Below are the ionisation energy, band gap and electron affinity for 13 films that contain mercury. I computed every value with PBE in GPAW.

```
crystal              crystal structure                     film  ionisation energy (eV)  band gap (eV)  electron affinity (eV)
CdHg2Te2S(11-20)                  P3m1                    4.5 Å                    5.35            1.6                   3.789
Hg2TeSe(11-20)                    P3m1                    4.6 Å                    5.36            1.5                   3.872
HgTe(10-10)                     P3_221                   11.0 Å                    5.12            0.9                   4.214
Hg3Te2Se(110)                        –  14 Å, Se at the surface                    5.14            0.2                   4.961
ZnHg2SeS2(11-20)                  P3m1                   10.4 Å                    5.55            0.8                   4.747
Hg2PBr(11-20)                      R3m                    4.3 Å                    5.81            2.0                   3.845
MgHg2SeS2(11-20)                  P3m1                    4.3 Å                    5.93            2.2                   3.761
Cd3Hg3Te2Se4(11-20)                  –   7 Å, Se at the surface                    5.46            0.8                   4.658
CdHgTeSe(11-20)                    R3m                    9.1 Å                    5.32            1.0                   4.353
ZnHgSe2(10-10)                  P6_3mc                    3.7 Å                    5.45            1.1                   4.357
HgS(10-10)                    wurtzite                    7.4 Å                    5.60            0.7                   4.876
HgZnTe2(11-20)                     R3m                    6.8 Å                    5.14            1.1                   4.058
CdHgS2(11-20)                        –    8 Å, S at the surface                    5.83            1.2                   4.664
```

On the whole the electron affinity falls as the band gap rises, with some exceptions. CdHgS2(11-20) and HgTe(10-10) do not fit the trend: band gap 1.2 eV against 0.9 eV, yet electron affinity 4.664 eV against 4.214 eV, so the electron affinity of CdHgS2(11-20) is larger. The band gap of MgHg2SeS2(11-20), 2.2 eV, is the largest band gap here, while that of Hg3Te2Se(110), 0.2 eV, is the smallest band gap.